We have now calculated the effective hole mass and band gap for 7 crystals of space group Immm that contain oxygen, using PBE in GPAW, and the results are collected in the table.

```
crystal    hole mass (mₑ)  band gap (eV)
Zr3HfO8               2.0           3.61
Y2TaNbO8              2.4           2.34
ZrSi2SnO8             1.6           2.31
HfTi3O8               2.5           1.97
TiSiSn2O8             1.6           1.72
TiGe3O8               1.5           1.61
SiSn3O8               1.5           1.28
```

Zr3HfO8 comes out on top for band gap with 3.61 eV, while SiSn3O8 sits at the bottom with 1.28 eV. On the whole, the effective hole mass follows the band gap upward, although some crystals may not fit the trend. Compare Zr3HfO8 with HfTi3O8. The band gap is larger for Zr3HfO8 (3.61 eV against 1.97 eV), but the effective hole mass of Zr3HfO8 is smaller (2.0 mₑ against 2.5 mₑ). The band gap barely separates Y2TaNbO8 from ZrSi2SnO8, at 2.34 eV and 2.31 eV, while the effective hole mass does, at 2.4 mₑ and 1.6 mₑ.